### Calculated effective electron mass and band gap for crystals of space group R-3m that contain nitrogen

VASP 6.6.1 calculations with PBE gave the effective electron mass and band gap of the 7 crystals of space group R-3m that contain nitrogen set out in the table. The crystal structures had been relaxed beforehand with PBEsol. Unlike the other columns, the mean atomic mass is not a computed quantity but follows from the formula.

| crystal | electron mass (mₑ) | mean atomic mass (u) | band gap (eV) |
|---|---|---|---|
| YSc2Al2N5 | 0.308 | 30 | 0.416 |
| MgGeN2 | 0.400 | 31 | 2.473 |
| SiGe5N8 | 0.404 | 36 | 2.221 |
| YSc2Ga2N5 | 0.405 | 39 | 0.961 |
| YSc2In2N5 | 0.591 | 48 | 1.331 |
| Sc2InBN4 | 0.602 | 34 | 1.237 |
| ScInN2 | 0.713 | 47 | 1.891 |

Of the crystals listed, MgGeN2 has the largest band gap, at 2.473 eV, whilst YSc2Al2N5 has the smallest, at 0.416 eV. Sorting by mean atomic mass does not bring the band gap into any recognisable order here. Splitting the table, the 3 crystals that contain yttrium average 0.903 eV in band gap, and the rest average 1.956 eV. Calculations of this kind do not show whether all of these crystals can be made, and some exist only on paper.